Calculations with PBE0, performed in the unnamed plane-wave code, provide the volume per atom, density and minimum direct gap of the 6 crystals that contain indium shown below. The chemical formula fixes the mean atomic mass, so this quantity requires no calculation.

```
crystal	structure	volume per atom (Å³)	mean atomic mass (u)	density (g/cm³)	minimum direct gap (eV)
Ga2In5P7	R3m	24.098	66	4.58	2.1
InPF6	R-3	15.983	32	3.37	6.8
InCuSe2	I-42d	24.816	84	5.63	1.5
InAsF6	R-3	16.825	38	3.75	6.1
Ga2In5As7	R3m	26.799	88	5.48	1.0
InSbF6	R-3	17.940	44	4.06	5.7
```

At 6.8 eV, InPF6 has the largest minimum direct gap in the table, and Ga2In5As7, at 1.0 eV, has the smallest. Ordered by mean atomic mass, the crystals appear in exactly the reverse sequence of their order by minimum direct gap. For the series InPF6 6.8 eV, InAsF6 6.1 eV, InSbF6 5.7 eV, whose members differ only in one element taken from successive periods of the same group, the minimum direct gap decreases at every step.